The table lists the band gaps of 8 crystals of space group P1, calculated at the GLLB-SC level with GPAW 26.7.0. The geometries used here were obtained from an earlier relaxation with PBEsol. The mean atomic mass requires no calculation and is obtained from the chemical formula.

```
crystal      mean atomic mass (u)  band gap (eV)
Mg3ZnSi4N8                  22.67           5.95
ZrTiSi2O8                   26.94           6.85
Mg3ZnSi4P8                  31.15           2.76
SiGeSeS3                    45.98           3.35
Si10Ge5Sn                   47.67           0.82
Mg3ZnSi4As8                 53.13           1.97
TeSe5                       87.08           0.61
GeSnBi2Te5                 138.59           0.35
```

Among the crystals considered, ZrTiSi2O8 has the largest band gap (6.85 eV), while GeSnBi2Te5 has the smallest (0.35 eV). With some exceptions, the crystals with a higher mean atomic mass show a smaller band gap. A counterexample is given by ZrTiSi2O8 and Mg3ZnSi4N8. With a mean atomic mass of 26.94 u, ZrTiSi2O8 exceeds Mg3ZnSi4N8 (22.67 u) in this respect, but its band gap, 6.85 eV, is larger than the 5.95 eV found for Mg3ZnSi4N8. The 3 crystals that contain germanium have a mean band gap of 1.51 eV, compared with 3.63 eV for the remaining entries. Along Mg3ZnSi4N8 5.95 eV, Mg3ZnSi4P8 2.76 eV, Mg3ZnSi4As8 1.97 eV, the band gap diminishes with each step down the group.